Using VASP with r2SCAN, we calculated the mean nearest-neighbour distance, density and density of states near the Fermi level of 11 crystals of space group P-6m2 that contain nitrogen. Here are the numbers. The mean atomic mass column is derived from the formula alone and is not part of the computed results.

```
crystal	mean nearest-neighbour distance (Å)	mean atomic mass (u)	density (g/cm³)	DOS within 0.2 eV of the Fermi level (states/eV per atom)
Zr4AlInN2	2.46	66.84	6.55	0.37
TaCrMo2N4	2.13	60.11	10.23	0.48
ZrHf2NbN4	2.24	74.64	10.86	0.39
TaWN2	2.21	98.20	15.49	0.42
WMo2N3	2.17	69.63	11.51	0.55
HfNbN2	2.22	74.85	11.24	0.33
Cd3BiAs2N	2.47	101.44	6.36	0.16
Cr3W2N5	2.08	59.37	10.89	0.81
Ti4AlInN2	2.29	45.16	5.46	0.47
TaNb2CN2	2.22	67.80	10.19	0.39
TaNbN2	2.23	75.47	11.56	0.04
```

For the density of states near the Fermi level, the range runs from 0.04 states/eV per atom for TaNbN2 up to 0.81 states/eV per atom for Cr3W2N5. The mean nearest-neighbour distance and the density of states near the Fermi level mostly move in opposite directions here. A crystal with a larger mean nearest-neighbour distance usually has a lower density of states near the Fermi level. The trend does not hold for Ti4AlInN2 and HfNbN2. The mean nearest-neighbour distance is 2.29 Å for Ti4AlInN2 and 2.22 Å for HfNbN2, while the density of states near the Fermi level is 0.47 states/eV per atom for Ti4AlInN2, which is higher than the 0.33 states/eV per atom of HfNbN2. Among the 3 crystals that contain tungsten, the mean density of states near the Fermi level comes to 0.59 states/eV per atom. The other crystals reach a mean of 0.33 states/eV per atom. Not every crystal here is known to be makeable. Calculations like these cannot show that, and some exist only on paper.